Calculated values of distance to the site's neighbours and maximum gap near the Fermi level for 15 point defects in crystals that contain boron follow. Method: r2SCAN, program: unnamed code.

| crystal | crystal structure | defect | mean distance to neighbours (Å) | max. gap near the Fermi level (eV) |
|---|---|---|---|---|
| CuBC4N4 | P-43m | Cd-doped, cell of 40 atoms | 2.16 | 3.01 |
| MgB4 | Pnma | Zn-doped, cell of 40 atoms | 2.03 | 0.23 |
| InB3Sb2P2 | R3m | Mg-doped, cell of 32 atoms | 2.40 | 0.27 |
| BaGeB2O6 | R-3 | Al-doped, cell of 70 atoms | 1.89 | 4.62 |
| BP | I-4m2 | Be-doped, +1.5% biaxial strain in the (001) plane, cell of 32 atoms | 2.07 | 1.09 |
| BSbO4 | I4_1/amd | 12.5% Mo | 2.06 | 1.72 |
| BN | wurtzite | Se-doped, cell of 48 atoms | 1.98 | 1.68 |
| InAg2BSe4 | I-4 | Bi-doped, cell of 32 atoms | 2.37 | 0.38 |
| Mg3BN3 | P6_3/mmc | As-doped, cell of 56 atoms | 2.37 | 0.66 |
| AlBO3 | R-3c | Sn-doped, cell of 40 atoms | 2.19 | 3.52 |
| Ga3B4P7 | I-4m2 | 6.67% Ge | 2.30 | 0.61 |
| ScB3O6 | C2 | Mg-doped, cell of 40 atoms | 2.20 | 5.07 |
| InBO3 | R-3c | Hg-doped, cell of 40 atoms | 2.01 | 2.33 |
| NaMgBO3 | C2/c | Li-doped, cell of 36 atoms | 2.40 | 4.66 |
| CuBSe2 | I-42d | 25% Bi | 2.37 | 0.92 |

Knowing the maximum gap near the Fermi level of an entry says little about its distance to the site's neighbours in this table. Al-doped BaGeB2O6: maximum gap near the Fermi level 4.62 eV, distance to the site's neighbours 1.89 Å. Li-doped NaMgBO3: maximum gap near the Fermi level 4.66 eV, distance to the site's neighbours 2.40 Å. Close in maximum gap near the Fermi level, far apart in distance to the site's neighbours.